Crystals of space group C222 that contain silicon: lattice parameter b, density of states near the Fermi level, mean nearest-neighbour distance and density

The table lists the lattice parameter b, density of states near the Fermi level, mean nearest-neighbour distance and density of 12 crystals of space group C222 that contain silicon, calculated with r2SCAN in the unnamed plane-wave code. The calculations say nothing about whether all of these crystals can be made. Some have been described only on paper.

```
crystal        b (Å)  DOS within 0.2 eV of the Fermi level (states/eV per atom)  mean nearest-neighbour distance (Å)  density (g/cm³)
Zr2Ni2IrRuSi4  10.02                                                      0.476                               2.4381              8.1
Zr2Ni2PtRuSi4  10.02                                                      0.449                               2.4383              8.0
Zr2CoNi2RuSi4   9.77                                                      0.396                               2.3852              6.8
HfNb2Si6        8.36                                                      0.215                               2.5932              6.6
HfTa2Si6        8.33                                                      0.196                               2.5871              8.8
TiNb2Si6        8.27                                                      0.242                               2.5637              5.2
TiTa2Si6        8.25                                                      0.228                               2.5572              7.5
Nb2VSi6         8.23                                                      0.404                               2.5208              5.4
Nb2CrSi6        8.21                                                      0.371                               2.5037              5.5
NbMo2Si6        8.05                                                      0.265                               2.5440              6.1
TiMo2Si6        8.05                                                      0.338                               2.5143              5.6
TiV2Si6         7.94                                                      0.312                               2.4893              4.5
```

The density tends to be higher where the lattice parameter b is larger. One exception: TiNb2Si6 has a larger lattice parameter b than NbMo2Si6 (8.27 Å against 8.05 Å), while its density is lower (5.2 g/cm³ against 6.1 g/cm³).